Crystals of two elements: density of states near the Fermi level and Fermi velocity

For 12 crystals of two elements, we worked out the density of states near the Fermi level and Fermi velocity. The method was PBEsol, and the program was CP2K. The table shows the values. The structures used here come from an earlier relaxation with r2SCAN. The column with the mean atomic mass needs no calculation. The formula is enough to find it.

```json
[
  {"crystal": "PdSe", "structure": "zinc blende", "DOS within 0.2 eV of the Fermi level (states/eV per atom)": 0.89, "mean atomic mass (u)": 92.70, "mean Fermi velocity (×10⁵ m/s)": 6.31},
  {"crystal": "PdSe", "structure": "wurtzite", "DOS within 0.2 eV of the Fermi level (states/eV per atom)": 0.87, "mean atomic mass (u)": 92.70, "mean Fermi velocity (×10⁵ m/s)": 4.66},
  {"crystal": "NiAs", "structure": "NiAs type", "DOS within 0.2 eV of the Fermi level (states/eV per atom)": 0.55, "mean atomic mass (u)": 66.81, "mean Fermi velocity (×10⁵ m/s)": 5.87},
  {"crystal": "TaCo", "structure": "WC type", "DOS within 0.2 eV of the Fermi level (states/eV per atom)": 1.88, "mean atomic mass (u)": 119.94, "mean Fermi velocity (×10⁵ m/s)": 2.49},
  {"crystal": "ZrNi", "structure": "Cmcm", "DOS within 0.2 eV of the Fermi level (states/eV per atom)": 0.66, "mean atomic mass (u)": 74.96, "mean Fermi velocity (×10⁵ m/s)": 3.20},
  {"crystal": "TaC", "structure": "rock salt", "DOS within 0.2 eV of the Fermi level (states/eV per atom)": 0.31, "mean atomic mass (u)": 96.48, "mean Fermi velocity (×10⁵ m/s)": 9.85},
  {"crystal": "Al3Co", "structure": "P4/mmm", "DOS within 0.2 eV of the Fermi level (states/eV per atom)": 0.45, "mean atomic mass (u)": 34.97, "mean Fermi velocity (×10⁵ m/s)": 5.76},
  {"crystal": "Cu2Ag", "structure": "P-3m1", "DOS within 0.2 eV of the Fermi level (states/eV per atom)": 0.30, "mean atomic mass (u)": 78.32, "mean Fermi velocity (×10⁵ m/s)": 11.00},
  {"crystal": "TaN", "structure": "zinc blende", "DOS within 0.2 eV of the Fermi level (states/eV per atom)": 0.67, "mean atomic mass (u)": 97.48, "mean Fermi velocity (×10⁵ m/s)": 3.99},
  {"crystal": "HfRh3", "structure": "Cu3Au type", "DOS within 0.2 eV of the Fermi level (states/eV per atom)": 0.91, "mean atomic mass (u)": 121.81, "mean Fermi velocity (×10⁵ m/s)": 4.19},
  {"crystal": "Cu3Pd", "structure": "Cu3Au type", "DOS within 0.2 eV of the Fermi level (states/eV per atom)": 0.40, "mean atomic mass (u)": 74.26, "mean Fermi velocity (×10⁵ m/s)": 6.72},
  {"crystal": "Nb2C", "structure": "CdI2 type", "DOS within 0.2 eV of the Fermi level (states/eV per atom)": 0.51, "mean atomic mass (u)": 65.94, "mean Fermi velocity (×10⁵ m/s)": 3.06}
]
```

TaCo has the highest density of states near the Fermi level in the table, at 1.88 states/eV per atom. Cu2Ag has the lowest density of states near the Fermi level, at 0.30 states/eV per atom. In most cases, a higher density of states near the Fermi level goes with a lower Fermi velocity. There may be exceptions. Compare PdSe (zinc blende) with Nb2C. The density of states near the Fermi level is higher for PdSe (zinc blende) (0.89 states/eV per atom) than for Nb2C (0.51 states/eV per atom). But the Fermi velocity of PdSe (zinc blende) (6.31 ×10⁵ m/s) is higher than that of Nb2C (3.06 ×10⁵ m/s).